# Calculated density, formation energy, band gap and lattice parameter a for crystals with the wurtzite structure

For 8 crystals with the wurtzite structure, we calculated the density, formation energy, band gap and lattice parameter a with rev-vdW-DF2, using VASP. The results are collected in the table that follows.

<table>
<tr><th>crystal</th><th>density (g/cm³)</th><th>formation energy (eV/atom)</th><th>band gap (eV)</th><th>a (Å)</th></tr>
<tr><td>AsS</td><td>3.64</td><td>0.30</td><td>0.00</td><td>4.696</td></tr>
<tr><td>HgS</td><td>7.31</td><td>-0.17</td><td>0.00</td><td>4.211</td></tr>
<tr><td>HgBr</td><td>7.24</td><td>-0.23</td><td>0.00</td><td>3.956</td></tr>
<tr><td>InN</td><td>6.76</td><td>-0.01</td><td>0.00</td><td>3.562</td></tr>
<tr><td>BeS</td><td>2.37</td><td>-1.22</td><td>3.63</td><td>3.429</td></tr>
<tr><td>GaN</td><td>6.01</td><td>-0.60</td><td>1.80</td><td>3.200</td></tr>
<tr><td>AlN</td><td>3.23</td><td>-1.60</td><td>4.19</td><td>3.120</td></tr>
<tr><td>BN</td><td>3.47</td><td>-1.35</td><td>5.19</td><td>2.550</td></tr>
</table>

The band gap and the formation energy are broadly linked in an inverse way, in that crystals with a larger band gap mostly show a lower formation energy. The tendency does not hold everywhere. Compared with AlN, BN has a larger band gap (5.19 eV against 4.19 eV) but a higher formation energy (-1.35 eV/atom against -1.60 eV/atom). On average, the band gap is 2.80 eV for the 4 crystals that contain nitrogen and 0.91 eV for the remaining ones. Along BN 5.19 eV, AlN 4.19 eV, GaN 1.80 eV, InN 0.00 eV, which differ only in one element taken from successive rows of the same group, the band gap decreases throughout.